### Table of minimum direct gap, ionisation energy and electron affinity for films with (100) faces

Below are 11 films with (100) faces with their minimum direct gap, ionisation energy and electron affinity, each calculated with WC using GPAW 26.7.0. Before these calculations, each structure was relaxed with r2SCAN.

| crystal | crystal structure | film | minimum direct gap (eV) | ionisation energy (eV) | electron affinity (eV) |
|---|---|---|---|---|---|
| SiGeO4(100) | Cmmm | 9.1 Å | 2.458 | 7.758 | 5.3 |
| TiO2(100) | rutile | 11.5 Å | 2.067 | 7.600 | 5.5 |
| AlInAsP(100) | Pmn2_1 | 4.1 Å | 1.844 | 5.616 | 3.8 |
| Ag2S3(100) | Fdd2 | 15.0 Å | 0.959 | 5.289 | 4.4 |
| Al4InSb4P(100) | I-4 | 19.2 Å | 0.728 | 4.853 | 4.2 |
| PbSbS2Br(100) | C2/m | 6.8 Å | 0.450 | 4.850 | 4.6 |
| BaH2(100) | Pnma | 6.6 Å | 2.720 | 4.673 | 2.1 |
| Zn4TeSe2S(100) | I-42m | 14.2 Å | 0.838 | 4.660 | 4.0 |
| SiGe(100) | Ama2 | 9.8 Å, H-capped | 0.989 | 4.375 | 3.4 |
| BaMgSi(100) | P4/nmm | 4.6 Å | 0.553 | 1.988 | 1.6 |
| RbO(100) | Immm | 8.3 Å | 1.000 | 1.925 | 0.9 |

As a rule, a larger electron affinity goes with a higher ionisation energy in this table. Compare PbSbS2Br(100) and AlInAsP(100): the electron affinity is 4.6 eV against 3.8 eV, the ionisation energy 4.850 eV against 5.616 eV, so PbSbS2Br(100) combines a larger electron affinity with an ionisation energy that is lower. The electron affinity ranges from 0.9 eV for RbO(100) to 5.5 eV for TiO2(100).